Calculated volume per atom and density of crystals that contain molybdenum

The following table gives calculated values for 8 crystals that contain molybdenum: the volume per atom and density, obtained with vdW-DF3-opt2 in Quantum ESPRESSO. The mean atomic mass is not a result of the calculations. It follows directly from the chemical formula.

| crystal | structure | volume per atom (Å³) | mean atomic mass (u) | density (g/cm³) |
|---|---|---|---|---|
| NbMo | Cmmm | 16.48 | 94.43 | 9.5 |
| HfMoSi | Fmmm | 16.06 | 100.84 | 10.4 |
| Ti3MoSi2 | Fmm2 | 14.98 | 49.29 | 5.5 |
| MoB | Cmcm | 10.29 | 53.38 | 8.6 |
| PtMo | Pmma | 15.15 | 145.52 | 16.0 |
| CaMoO4 | I4_1/a | 12.91 | 33.34 | 4.3 |
| MoB2 | I4_1/amd | 8.72 | 39.19 | 7.5 |
| Ti3Cu2Mo | P4/mmm | 14.61 | 61.11 | 6.9 |

There is a general trend in the table. When the mean atomic mass is higher, the density is in most cases higher as well. Compare Ti3MoSi2 with MoB2: the mean atomic mass is higher for Ti3MoSi2 (49.29 u) than for MoB2 (39.19 u), while the density of Ti3MoSi2 (5.5 g/cm³) is lower than that of MoB2 (7.5 g/cm³). This is an exception to the tendency.

The heavier atoms of Ti3MoSi2 do not make it denser than MoB2, because they take up more room: 14.98 Å³ per atom compared with 8.72 Å³. The density ranges from 4.3 g/cm³ for CaMoO4 to 16.0 g/cm³ for PtMo.